### Computed shear modulus, maximum zone-centre phonon frequency without LO shift, formation energy and elastic constant C11 for crystals of space group P3m1

Listed below are 18 crystals of space group P3m1 together with their shear modulus, maximum zone-centre phonon frequency without LO shift, formation energy and elastic constant C11. These quantities were computed at the rVV10 level, and the unnamed code was used for all calculations.

```
crystal	shear modulus (GPa)	max. phonon at Γ, no LO shift (cm⁻¹)	formation energy (eV/atom)	C11 (GPa)
Hf2TeSe2S	21	280.69	-1.239	101.3
W4Te3Se3S2	31	375.83	-0.337	155.2
Pt2TeSe2S	29	278.96	-0.338	152.1
Mo4Te3Se3S2	28	391.35	-0.487	139.8
TaW3Se2S6	34	402.39	-0.832	200.0
AsTeI	16	199.57	-0.306	65.1
SnBiBr	4	124.93	-0.316	37.6
Mo4Te5S3	30	382.38	-0.422	141.5
GePbSe3	9	197.05	-0.206	68.2
Bi5AsTe3Se3	22	171.42	-0.259	78.0
GeBi3SbTe7	22	151.29	-0.184	72.0
Sc3GeSbSe7	20	266.97	-1.104	88.7
InGe2BiS5	15	274.36	-0.471	77.9
Ga3InSe4	17	280.73	-0.522	77.0
Mo4Te7Se	27	292.92	-0.220	118.4
Al4TeSeS2	18	446.52	-0.733	90.8
Bi5PTe3Se3	22	236.19	-0.231	79.0
Zr4Te3Se3S2	10	294.09	-1.086	80.2
```

- The highest shear modulus in the table is found for TaW3Se2S6 (34 GPa), and the lowest for SnBiBr (4 GPa).
- In most cases, the shear modulus is higher where the elastic constant C11 is higher.
- A deviation is observed for Zr4Te3Se3S2 compared with GeBi3SbTe7. Its elastic constant C11 is higher (80.2 GPa against 72.0 GPa), but its shear modulus (10 GPa) is lower than that of GeBi3SbTe7 (22 GPa).
- When the crystals are grouped, the 3 that contain molybdenum show a mean shear modulus of 28 GPa, while the remainder show 19 GPa.